## A comparison of transverse speed of sound and volume per atom across crystals of space group R3m

Listed below are the transverse speed of sound and volume per atom of 10 crystals of space group R3m, each of them calculated at the PBE level with VASP 6.6.1.

| crystal | transverse speed of sound (km/s) | volume per atom (Å³) |
|---|---|---|
| GaAlN2 | 4.9 | 11.20 |
| GaAlP2 | 3.9 | 20.87 |
| ZnGeN2 | 3.6 | 11.98 |
| Ga5As2P3 | 3.2 | 21.96 |
| GaAlAs2 | 3.0 | 23.67 |
| GaAlSb2 | 2.5 | 30.14 |
| NbCu3SeS3 | 2.4 | 21.79 |
| ZnGeAs2 | 2.3 | 23.75 |
| Mg2TeS | 2.3 | 28.33 |
| MgCd4Se5 | 1.8 | 29.22 |

Looking across the table, the volume per atom is mostly smaller where the transverse speed of sound is higher, even if this does not hold for every pair of crystals. An exception can be seen in GaAlSb2 compared with ZnGeAs2, since GaAlSb2 has a higher transverse speed of sound (2.5 km/s as opposed to 2.3 km/s) but a larger volume per atom (30.14 Å³ as opposed to 23.75 Å³). The 5 crystals that contain gallium have a mean transverse speed of sound of 3.5 km/s, while the remaining ones have a mean of 2.5 km/s.